### Arsenic-doped crystals, calculated change in volume per atom and substitution energy

The following table contains calculated change in volume per atom and substitution energy for 12 arsenic-doped crystals. The calculations used PBEsol as implemented in GPAW.

| crystal | crystal structure | defect | change in volume (%) | substitution energy (eV) |
|---|---|---|---|---|
| LaCuSO | P4/nmm | As-doped, cell of 32 atoms | 1.11 | 1.62 |
| PbSe | rock salt | As-doped, cell of 32 atoms | −0.78 | 1.54 |
| MnAlCoSi | F-43m | As-doped, cell of 32 atoms | 0.64 | 1.13 |
| NbP | I4_1md | As-doped, cell of 36 atoms | 0.56 | 0.80 |
| HfTi3Si8 | Amm2 | As-doped, cell of 36 atoms | 0.63 | 0.66 |
| Si3Ge5 | Pmm2 | As-doped, cell of 32 atoms | 0.14 | 0.59 |
| Si2Ge3C | Cm | As-doped, cell of 36 atoms | 0.24 | 0.46 |
| SiGe | P3m1 | As-doped, cell of 24 atoms | −0.02 | 0.44 |
| SiGe7 | P3m1 | As-doped, cell of 32 atoms | 1.21 | 0.28 |
| TaGe2 | P6_222 | As-doped, cell of 27 atoms | 0.12 | 0.13 |
| Si2GeC | R3m | As-doped, cell of 32 atoms | 6.20 | −0.37 |
| Li15Si4 | I-43d | As-doped, cell of 38 atoms | −0.13 | −1.93 |

The largest and smallest values of the change in volume per atom are those of As-doped Si2GeC (6.20 %) and As-doped PbSe (−0.78 %). No clear relation between the change in volume per atom and the substitution energy is apparent in the table. Defect energies are stated for neutral defects, with the pure elements as the reservoir for atoms added or removed.